# The shear modulus and maximum zone-centre phonon frequency without LO shift of crystals that contain sulfur

Here we look at 6 crystals that contain sulfur. For each one, the table gives the shear modulus and maximum zone-centre phonon frequency without LO shift as calculated with MACE-MPA-0 using MACE.

| crystal | shear modulus (GPa) | max. phonon at Γ, no LO shift (cm⁻¹) |
|---|---|---|
| TaNbAg2S6 (Pmc2_1) | 11.9 | 423.09 |
| Al2TeS (P4/mmm) | 26.4 | 246.51 |
| Au8SO3 (P-42m) | 5.2 | 443.55 |
| Mg2HgS3 (P3m1) | 17.6 | 373.28 |
| MgZn4CdS6 (C2) | 25.8 | 330.82 |
| Mg3Cd3SeS5 (P3m1) | 16.1 | 360.94 |

One trend stands out: when the shear modulus is higher, the maximum zone-centre phonon frequency without LO shift is in most cases lower. Exceptions do occur, such as Mg2HgS3 compared with Mg3Cd3SeS5. With 17.6 GPa against 16.1 GPa, Mg2HgS3 has the higher shear modulus, but its maximum zone-centre phonon frequency without LO shift (373.28 cm⁻¹) is higher than that of Mg3Cd3SeS5 (360.94 cm⁻¹). Among these crystals, Au8SO3 has the highest maximum zone-centre phonon frequency without LO shift (443.55 cm⁻¹). The lowest value, 246.51 cm⁻¹, is found for Al2TeS.